# Table of formation energy and minimum direct gap for crystals of four elements

The following 12 crystals of four elements are shown with formation energy and minimum direct gap. The calculations used PBEsol and were run in Quantum ESPRESSO. Unlike the other values, the mean atomic mass follows directly from the formula.

| crystal | structure | formation energy (eV/atom) | minimum direct gap (eV) | mean atomic mass (u) |
|---|---|---|---|---|
| Cs2Pb2I3Br3 | Pmm2 | -1.287 | 1.368 | 130.1 |
| CdCu2SiSe4 | I-4 | -0.342 | 0.391 | 72.9 |
| AlIn5As2P4 | P3m1 | -0.235 | 0.416 | 72.9 |
| ZrSnPb2O6 | Cm | -1.986 | 2.503 | 72.0 |
| Al2Ga5As6P | R3m | -0.363 | 0.779 | 63.1 |
| Al2Ga2As3P | R3m | -0.401 | 1.137 | 56.1 |
| Zr2Hf2TiO10 | R-3m | -3.402 | 2.110 | 49.8 |
| KLaZr2O6 | Pmm2 | -3.286 | 3.447 | 45.6 |
| Al4GaAs3N2 | I-4m2 | -0.414 | 0.980 | 43.0 |
| TiSi2SnO8 | Pmmm | -2.455 | 1.440 | 29.2 |
| YSc3Al3N7 | R3m | -1.650 | 1.232 | 28.8 |
| Mg2ZrTiO6 | P4mm | -2.840 | 3.120 | 28.4 |

At -0.235 eV/atom, the formation energy of AlIn5As2P4 is the highest here. The formation energy of Zr2Hf2TiO10, -3.402 eV/atom, is the lowest. The minimum direct gap and the formation energy tend to run opposite. A larger minimum direct gap usually comes with a lower formation energy. Not every pair fits. For Mg2ZrTiO6 the minimum direct gap is 3.120 eV, for Zr2Hf2TiO10 it is 2.110 eV, so Mg2ZrTiO6 has the larger minimum direct gap. Its formation energy, -2.840 eV/atom, is still higher than that of Zr2Hf2TiO10, -3.402 eV/atom. Averaged over the 5 crystals that contain oxygen, the formation energy is -2.794 eV/atom. For the others it is -0.670 eV/atom. Some of these crystals exist only on paper. Calculations of this kind do not show which ones can be made.